# Computed degree of spin polarisation near the Fermi level, maximum atomic spin moment and density of states near the Fermi level of some crystals of space group P4mm

Here we compare 11 crystals of space group P4mm by their degree of spin polarisation near the Fermi level, maximum atomic spin moment and density of states near the Fermi level. The values are not measured but calculated, with PBE in GPAW 26.7.0. Before these calculations, the structures were relaxed with PBEsol. The mean atomic mass is not a result of the calculations. It follows directly from the chemical formula.

```
crystal      degree of spin polarisation (%)  max. spin moment of an atom (μB)  DOS within 0.2 eV of the Fermi level (states/eV per atom)  mean atomic mass (u)
BaYMnCuO5                                 69                              3.27                                                        0.2                 47.19
Zn2Fe3Co3C2                               69                              1.41                                                        0.7                 49.91
AlFeCoNi                                  57                              2.75                                                        0.8                 50.11
Cd2Fe3Co3C2                               59                              1.56                                                        0.8                 59.32
Mn3Se2                                    29                              2.42                                                        0.7                 64.55
AlGaCoPd                                  13                              0.50                                                        0.4                 65.51
Mn3Ru3Sn2                                 11                              2.73                                                        1.0                 88.18
Co3Ni3Pt2                                 59                              1.78                                                        1.1                 92.88
Fe3PdPt                                   32                              2.90                                                        0.7                 93.81
Fe2Co3Pt3                                 39                              2.88                                                        0.8                109.22
Mn3Ir3Sn2                                 13                              2.76                                                        0.9                122.36
```

- Looking down the column for maximum atomic spin moment, we find the largest value for BaYMnCuO5 (3.27 μB) and the smallest for AlGaCoPd (0.50 μB).
- Knowing the mean atomic mass of a crystal in this table tells us little about its maximum atomic spin moment.
- Dividing the table into the 6 crystals that contain cobalt and those that do not gives mean maximum atomic spin moment values of 1.81 μB and 2.82 μB respectively.
- Although Mn3Se2 and AlGaCoPd are almost alike in mean atomic mass (64.55 u against 65.51 u), they are clearly apart in maximum atomic spin moment, with 2.42 μB and 0.50 μB.